We calculated mean nearest-neighbour distance, formation energy and density for 9 crystals of three elements. The method was r2SCAN, and the program was VASP.

| crystal | mean nearest-neighbour distance (Å) | formation energy (eV/atom) | density (g/cm³) |
|---|---|---|---|
| ScNbO4 (Cmc2_1) | 1.9358 | −3.27 | 4.4 |
| CaZn2N2 (P2/m) | 2.0515 | −0.31 | 4.9 |
| Co3Ni2Si10 (C2/m) | 2.2880 | −0.43 | 5.1 |
| Ge3PbTe4 (Pm-3m) | 3.0715 | −0.06 | 6.7 |
| GaIn5N6 (P-4m2) | 2.1189 | −0.18 | 6.8 |
| Ni3Si2Ge (Pmm2) | 2.3225 | −0.31 | 7.1 |
| NiPdSi2 (Pmmn) | 2.3628 | −0.39 | 7.1 |
| MnW3B8 (Pm) | 1.9086 | −0.30 | 10.7 |
| Zr4Ir7Ge6 (Im-3m) | 2.6325 | −0.86 | 13.0 |

In these data, the density does not follow the formation energy in any clear way. Ge3PbTe4 has the highest formation energy in the table, at −0.06 eV/atom. ScNbO4 has the lowest, at −3.27 eV/atom.